For 16 films with (111) faces, the table reports the surface energy and mean nearest-neighbour distance, computed at the EAM level in LAMMPS 22 Jul 2025.

```json
[
  {"crystal": "Cu3Au(111)", "crystal structure": "Cu3Au type", "film": "8.7 Å", "surface energy (J/m²)": 1.3, "mean nearest-neighbour distance (Å)": 2.570},
  {"crystal": "AuPd3(111)", "crystal structure": "Cu3Au type", "film": "9.1 Å", "surface energy (J/m²)": 1.4, "mean nearest-neighbour distance (Å)": 2.730},
  {"crystal": "Ta(111)", "crystal structure": "bcc", "film": "16.3 Å", "surface energy (J/m²)": 2.5, "mean nearest-neighbour distance (Å)": 2.776},
  {"crystal": "Co3Au(111)", "crystal structure": "Cu3Au type", "film": "4.2 Å", "surface energy (J/m²)": 1.6, "mean nearest-neighbour distance (Å)": 2.516},
  {"crystal": "Al3Ni(111)", "crystal structure": "Cu3Au type", "film": "13.3 Å", "surface energy (J/m²)": 1.3, "mean nearest-neighbour distance (Å)": 2.638},
  {"crystal": "Fe(111)", "crystal structure": "bcc", "film": "8.2 Å", "surface energy (J/m²)": 2.0, "mean nearest-neighbour distance (Å)": 2.449},
  {"crystal": "Nb(111)", "crystal structure": "bcc", "film": "5.7 Å", "surface energy (J/m²)": 2.5, "mean nearest-neighbour distance (Å)": 2.536},
  {"crystal": "CoPd3(111)", "crystal structure": "Cu3Au type", "film": "8.9 Å", "surface energy (J/m²)": 1.6, "mean nearest-neighbour distance (Å)": 2.641},
  {"crystal": "TaCo3(111)", "crystal structure": "Cu3Au type", "film": "10.5 Å", "surface energy (J/m²)": 2.1, "mean nearest-neighbour distance (Å)": 2.550},
  {"crystal": "Al2Cu(111)", "crystal structure": "antifluorite", "film": "13.2 Å", "surface energy (J/m²)": 1.1, "mean nearest-neighbour distance (Å)": 2.445},
  {"crystal": "Au(111)", "crystal structure": "bcc", "film": "7.5 Å", "surface energy (J/m²)": 1.0, "mean nearest-neighbour distance (Å)": 2.663},
  {"crystal": "Pt(111)", "crystal structure": "fcc", "film": "9.2 Å", "surface energy (J/m²)": 1.4, "mean nearest-neighbour distance (Å)": 2.682},
  {"crystal": "Ag(111)", "crystal structure": "fcc", "film": "14.0 Å", "surface energy (J/m²)": 0.6, "mean nearest-neighbour distance (Å)": 2.875},
  {"crystal": "Cu(111)", "crystal structure": "fcc", "film": "6.2 Å", "surface energy (J/m²)": 1.2, "mean nearest-neighbour distance (Å)": 2.526},
  {"crystal": "Ru(111)", "crystal structure": "fcc", "film": "8.8 Å", "surface energy (J/m²)": 2.7, "mean nearest-neighbour distance (Å)": 2.702},
  {"crystal": "AuPt3(111)", "crystal structure": "Cu3Au type", "film": "9.3 Å", "surface energy (J/m²)": 1.7, "mean nearest-neighbour distance (Å)": 2.703}
]
```

Of the crystals listed, Ru(111) has the highest surface energy (2.7 J/m²) and Ag(111) the lowest (0.6 J/m²). The values of the surface energy and of the mean nearest-neighbour distance appear unrelated across these crystals. The mean surface energy is 1.2 J/m² for the 3 crystals that contain copper and 1.7 J/m² for the rest of the table.